**Calculated minimum direct gap and electron affinity for films that contain oxygen**

For 8 films that contain oxygen, minimum direct gap and electron affinity were calculated with PBEsol+D3(BJ), using GPAW. The table gives the results. Geometries were taken from LDA relaxations done before these calculations.

```
crystal,crystal structure,film,minimum direct gap (eV),electron affinity (eV)
Si4SeO7(110),–,"12 Å, Se at the surface",2.62,4.1
Si5Se2O8(001),–,"9 Å, Se at the surface",2.36,4.2
BaSrCuBrO2(11-20),R3m,8.2 Å,1.59,1.5
Mg2ZnO3(100),P2_1/m,5.1 Å,0.98,5.6
SiO2(110),–,"12 Å, O at the surface",4.04,3.8
Si4SO7(110),–,"12 Å, S at the surface",3.16,4.0
GaInO3(0001),R-3,18.6 Å,1.89,4.3
MgZnO2(11-20),R-3m,8.9 Å,1.22,3.6
```

Here the electron affinity varies without a clear connection to the minimum direct gap.